This table lists the density, mean nearest-neighbour distance and formation energy of 9 crystals that contain tin, as calculated with rev-vdW-DF2 in VASP 6.6.1. Mean atomic masses in the table follow from the formulas and are not results of the calculations.

| crystal | density (g/cm³) | mean nearest-neighbour distance (Å) | mean atomic mass (u) | formation energy (eV/atom) |
|---|---|---|---|---|
| ZnSnN2 (R3m) | 6.361 | 2.05 | 53.03 | 0.03 |
| Si2SnC (R3m) | 4.549 | 2.11 | 46.72 | 0.24 |
| SnPb2O4 (P1) | 7.802 | 2.13 | 85.30 | −1.33 |
| SrSn3O4 (Cm) | 5.906 | 2.18 | 63.47 | −1.69 |
| VSnSe2S2 (Pm) | 4.941 | 2.45 | 65.29 | −0.57 |
| TaPt2SnSe8 (P2/m) | 7.971 | 2.58 | 110.13 | −0.40 |
| GeSnSe2S2 (P3m1) | 4.984 | 2.59 | 68.90 | −0.29 |
| Sn2TeSe2S (Pm) | 5.705 | 2.72 | 92.50 | −0.30 |
| SnS (Pmn2_1) | 5.056 | 2.78 | 75.38 | −0.56 |

Mean nearest-neighbour distance ranges from 2.05 Å for ZnSnN2 to 2.78 Å for SnS. Mean nearest-neighbour distance and mean atomic mass tend to rise together here: a higher mean atomic mass mostly comes with a larger mean nearest-neighbour distance. TaPt2SnSe8 and SnS go against this tendency. The mean atomic mass of TaPt2SnSe8 is higher (110.13 u against 75.38 u), but its mean nearest-neighbour distance is smaller (2.58 Å against 2.78 Å).